## On the maximum shift of a host atom, defect formation energy and maximum atomic spin moment of point defects in crystals that contain caesium

Calculated values of the maximum shift of a host atom, defect formation energy and maximum atomic spin moment are given below for 9 point defects in crystals that contain caesium. They were obtained with PBE, using the unnamed plane-wave code.

| crystal | crystal structure | defect | max. shift of a host atom (Å) | defect formation energy (eV) | max. spin moment of an atom (μB) |
|---|---|---|---|---|---|
| CsKPdBr4 | Pmmm | Br vacancy, cell of 27 atoms | 0.3 | 1.98 | 0.55 |
| CsInWMoO8 | P3m1 | Cs interstitial, cell of 37 atoms | 0.8 | -0.35 | 0.14 |
| Cs2Rb2BrCl3 | Pmm2 | Cs vacancy (site 2 of 2), +0.8% biaxial strain in the (100) plane, cell of 31 atoms | 0.4 | 4.19 | 0.12 |
| CsFeS2 | Immm | O interstitial, cell of 33 atoms | 0.2 | -0.92 | 2.68 |
| Cs2MoCl6 | Fm-3m | Cl interstitial, cell of 37 atoms | 2.0 | 0.80 | 1.39 |
| Cs3La3Si2I4 | Cc | I vacancy (site 2 of 4), cell of 23 atoms | 0.3 | 3.52 | 0.09 |
| Cs2SnCl6 | Fm-3m | Cl vacancy, cell of 35 atoms | 0.2 | 2.04 | 0.18 |
| Cs2PtCl6 | Fm-3m | Cs vacancy, cell of 35 atoms | 0.1 | 5.38 | 0.09 |
| Cs2SnI6 | Fm-3m | Sn vacancy, cell of 35 atoms | 0.1 | 4.95 | 0.53 |

As a rule, though not without exceptions, the crystals with the larger maximum atomic spin moments are those with the lower defect formation energies. The tendency does not hold for the Br vacancy in CsKPdBr4 and the Cs interstitial in CsInWMoO8. Here the Br vacancy in CsKPdBr4 has the larger maximum atomic spin moment (0.55 μB, against 0.14 μB for the Cs interstitial in CsInWMoO8), but its defect formation energy, 1.98 eV, is higher than the -0.35 eV found for the Cs interstitial in CsInWMoO8. At one end of the range lies the Cs vacancy in Cs2PtCl6, with a defect formation energy of 5.38 eV, and at the other end lies the O interstitial in CsFeS2, with a defect formation energy of -0.92 eV. Only neutral defects are considered, and the atoms added or removed are exchanged with the pure elements.